### Point defects in crystals that contain zirconium: distance to the site's neighbours and change in volume per atom

Calculated values of the distance to the site's neighbours and change in volume per atom are reported here for 17 point defects in crystals that contain zirconium. All calculations used PET-OMat-S as implemented in UPET 0.3.1.

\begin{tabular}{lrrrr}
\hline
crystal & crystal structure & defect & mean distance to neighbours (Å) & change in volume (\%) \\
\hline
ZrCdB2O6 & R-3 & Si-doped, cell of 40 atoms & 1.580 & 1.8 \\
ZrHf3O8 & I-42m & V-doped, cell of 24 atoms & 1.902 & -0.6 \\
Ba2ZrSnO6 & P4/mmm & N-doped, cell of 40 atoms & 2.138 & 0.5 \\
ZrO2 & P2\_1/c & 25\% Nb & 2.144 & -1.4 \\
ZrTiPb2O6 & Amm2 & 16.7\% N & 2.169 & 2.0 \\
ZrHfO4 & P2\_1 & Sc-doped, cell of 24 atoms & 2.197 & -0.5 \\
Zr2N & rutile & 25\% Nb & 2.197 & -3.7 \\
ZrTa5C6 & P-3m1 & 4.17\% B & 2.259 & 0.4 \\
Zr4HfN5 & I4/mmm & 12.5\% Ti & 2.263 & -1.7 \\
Zr5HfN6 & C2/m & 16.7\% C & 2.290 & 1.4 \\
ZrHf2Ti2N5 & I4/mmm & 4\% O & 2.316 & 0.1 \\
ZrWS2 & Pmm2 & 6.25\% Se & 2.651 & 0.9 \\
Zr2InCo2 & P4/mbm & 8.33\% Na & 2.814 & 0.6 \\
ZrNi2 & cubic Laves & 12.5\% Sc & 2.906 & -0.2 \\
ZrAl3 & I4/mmm & 3.33\% Zn & 2.927 & -0.1 \\
ZrTe & NiAs type & Hf-doped, cell of 36 atoms & 2.928 & -0.2 \\
Zr3Au & Pm-3n & Ag-doped, cell of 32 atoms & 3.109 & 0.2 \\
\hline
\end{tabular}

Of all entries, the change in volume per atom is largest for ZrTiPb2O6 with 16.7% N, at 2.0 %, and smallest for Zr2N with 25% Nb, at -3.7 %. Within this set, the change in volume per atom shows no consistent dependence on the distance to the site's neighbours. Averaged over the 4 crystals that contain nitrogen, the change in volume per atom is -1.0 %. For the remaining crystals the mean is 0.3 %.